# Crystals of three elements: calculated minimum direct gaps

Below are minimum direct gaps of 9 crystals of three elements. They come from GLLB-SC calculations run in GPAW 26.7.0. All structures come from an earlier relaxation with PBEsol. No calculation was needed for the mean atomic mass. The formula gives it.

| crystal | structure | minimum direct gap (eV) | mean atomic mass (u) |
|---|---|---|---|
| Hf3Sn3N8 | R3 | 2.62 | 71.7 |
| Hf3TiO8 | Immm | 4.84 | 59.3 |
| MgHfN2 | I-42d | 4.87 | 57.7 |
| TaAlO4 | I4_1/amd | 6.51 | 45.3 |
| MgZn3S4 | Pmn2_1 | 4.21 | 43.6 |
| AlCuS2 | I-42d | 3.86 | 38.7 |
| Si2SnO6 | C222 | 6.40 | 30.1 |
| LiZnN | half-Heusler | 1.48 | 28.8 |
| NaNO2 | Imm2 | 4.68 | 17.2 |

The largest minimum direct gap belongs to TaAlO4. The smallest belongs to LiZnN. No clear pattern links the mean atomic mass to the minimum direct gap in this set. For the 4 crystals that contain oxygen, the mean minimum direct gap is 5.61 eV. For the rest it is 3.41 eV.